Listed here are 15 crystals that contain tellurium together with their Poisson's ratio and elastic constant C13. The values come from PBE calculations run in VASP.

```
crystal      structure  Poisson's ratio  C13 (GPa)
Cd3TeSeS          P3m1            0.351         29
ZnCd3Te2Se2       P3m1            0.348         28
MgZn2Te2Se        P3m1            0.307         26
Sc2TeO2         I4/mmm            0.298         38
Zn4TeSe2S         P3m1            0.295         30
Ge4Te3S            R3m            0.255         25
LiBiTe2           R-3m            0.254         18
Pb2TeS          P4/mmm            0.253         10
Sn2TeS          P4/mmm            0.250          8
TlBiTe2           R-3m            0.249         20
ZnGaInTe4          I-4            0.248         18
ScTlTe2           R-3m            0.247         22
SnPbTe2         P4/mmm            0.232          4
B2TeS2          I4_1md            0.156         25
ZrSiTe          P4/nmm            0.154         18
```

On the whole, the elastic constant C13 and the Poisson's ratio rise together: a higher elastic constant C13 mostly goes with a higher Poisson's ratio. For B2TeS2 and Pb2TeS, the relation is reversed. The elastic constant C13 of B2TeS2 is higher (25 GPa against 10 GPa), but its Poisson's ratio is lower (0.156 against 0.253). The highest Poisson's ratio in the table belongs to Cd3TeSeS, at 0.351, and the lowest to ZrSiTe, at 0.154. The mean Poisson's ratio is 0.325 among the 4 crystals that contain selenium and 0.236 among those that do not.